### Crystals of three elements: energy of the first bright exciton, exciton binding energy and refractive index at 589 nm with excitons

The table below lists the energy of the first bright exciton, exciton binding energy and refractive index at 589 nm with excitons of 7 crystals of three elements, and every value in it was calculated with G0W0+BSE in VASP 6.6.1. Before these calculations, the crystal structures had already been relaxed with a different method, HSE06+D3.

| crystal | structure | first bright exciton (eV) | binding energy of the lowest direct exciton (eV) | refractive index at 589 nm, with excitons |
|---|---|---|---|---|
| AuCN | R3m | 4.848 | 0.86 | 2.012 |
| AgCN | R3m | 5.134 | 1.16 | 1.814 |
| CuCN | R3m | 3.525 | 1.21 | 2.072 |
| MoH3F3 | R3m | 3.192 | 2.31 | 2.067 |
| TeCO | R3m | 5.451 | 2.81 | 1.734 |
| FeC5O5 | C2/c | 3.781 | 2.95 | 1.713 |
| SeCO | R3m | 6.606 | 3.78 | 1.615 |

As a rule of thumb for this table, a larger exciton binding energy mostly comes with a lower refractive index at 589 nm with excitons, even if not every pair of crystals follows it. An exception can be found in CuCN and AuCN. With 1.21 eV, CuCN has a larger exciton binding energy than AuCN with 0.86 eV, yet its refractive index at 589 nm with excitons (2.072) is higher than the refractive index at 589 nm with excitons of AuCN (2.012). The series CuCN 1.21 eV, AgCN 1.16 eV, AuCN 0.86 eV, in which a single element moves down its group, shows an exciton binding energy that decreases step by step.